Here you will find 7 point defects in crystals that contain silicon, each with its substitution energy, maximum gap near the Fermi level, change in volume per atom and distance to the site's neighbours as calculated in VASP 6.6.1 at the PBE level.

```
crystal	crystal structure	defect	substitution energy (eV)	max. gap near the Fermi level (eV)	change in volume (%)	mean distance to neighbours (Å)
ZrSiO4	I-4m2	Ti-doped, −3.6% biaxial strain in the (001) plane, cell of 30 atoms	0.237	2.52	-1.6	1.871
Si5GeN8	I-4	Ce-doped, cell of 28 atoms	0.334	1.09	6.2	2.213
Si	diamond	B-doped, cell of 54 atoms	0.853	0.57	-1.7	2.097
Si3Ge	R-3m	Sb-doped, cell of 32 atoms	1.046	0.48	1.2	2.584
Si3N4	P6_3/m	Al-doped, cell of 28 atoms	1.276	4.20	1.7	1.841
Mg2SiGeO6	R3	Fe-doped, cell of 40 atoms	1.575	0.96	-0.4	1.909
SiC	P6_3mc	P-doped, +1.2% biaxial strain in the (0001) plane, cell of 32 atoms	2.027	1.77	-0.5	1.859
```

In this table, the change in volume per atom and the distance to the site's neighbours show no clear relation. Splitting the table helps here: 3 crystals contain germanium, with a mean change in volume per atom of 2.3 %, against −0.5 % for the others.

The defect energies are for neutral defects and for atoms exchanged with the pure elements.